Computed maximum zone-centre phonon frequency without LO shift, minimum optical phonon frequency and volume per atom across crystals that contain gold

Here you will find 7 crystals that contain gold with their maximum zone-centre phonon frequency without LO shift, minimum optical phonon frequency and volume per atom, each value calculated using MACE-MPA-0 as implemented in MACE.

| crystal | structure | max. phonon at Γ, no LO shift (cm⁻¹) | min. optical phonon at Γ (cm⁻¹) | volume per atom (Å³) |
|---|---|---|---|---|
| In5Au3Sn3Sb | Amm2 | 128 | 17.8 | 27.1 |
| ThAu | Cmcm | 101 | 48.0 | 26.4 |
| InAu2Sn | F-43m | 96 | 45.4 | 22.0 |
| Li4InAu2Sn | R3m | 331 | 39.6 | 17.4 |
| Au3Pt2 | R-3m | 141 | 29.5 | 16.9 |
| CoAuPtSn | F-43m | 136 | 60.6 | 16.8 |
| AuO2 | rutile | 545 | −44.8 | 12.3 |

As a rough rule in this set, the higher the maximum zone-centre phonon frequency without LO shift, the smaller the volume per atom, with some pairs breaking the pattern. A case that breaks the pattern is In5Au3Sn3Sb. Its maximum zone-centre phonon frequency without LO shift of 128 cm⁻¹ is higher than the 96 cm⁻¹ of InAu2Sn, and yet its volume per atom, at 27.1 Å³, is larger than the 22.0 Å³ of InAu2Sn.

There is also an exception in Li4InAu2Sn relative to CoAuPtSn. Its maximum zone-centre phonon frequency without LO shift of 331 cm⁻¹ is higher than the 136 cm⁻¹ of CoAuPtSn, but its volume per atom of 17.4 Å³ is larger than CoAuPtSn's 16.8 Å³. The volume per atom spans a range from 12.3 Å³ for AuO2 up to 27.1 Å³ for In5Au3Sn3Sb, which mark the smallest and largest values in the set. In the phonon table, a negative frequency stands for an imaginary one. An imaginary frequency means the structure is not stable in this form. Calculations of this kind do not tell whether all of these crystals can be made, and some of them exist only on paper.